Listed here are 6 crystals that contain silicon together with their effective electron mass and electronic permittivity, which were computed with PBEsol using VASP 6.6.1. The crystal structures used here had been relaxed beforehand with PBE. The column of mean atomic masses is taken from the formulas and does not come from the calculations.

```
crystal     structure  electron mass (mₑ)  electronic relative permittivity  mean atomic mass (u)
SiSnC2         P6_3mc                 0.3                             8.459                  42.7
SiC            P6_3mc                 0.5                             7.232                  20.0
SiGe5N8           I-4                 0.2                             5.651                  35.9
K2Si2Pb2O7        P-3                 0.5                             3.501                  50.8
Si2GeSnO8          Pm                 0.3                             4.052                  31.3
Mg2SiSnN4         I-4                 0.2                             5.285                  31.4
```

The electronic permittivity ranges from 3.501 for K2Si2Pb2O7 up to 8.459 for SiSnC2. The electronic permittivity and the mean atomic mass show no clear relation to each other in this table.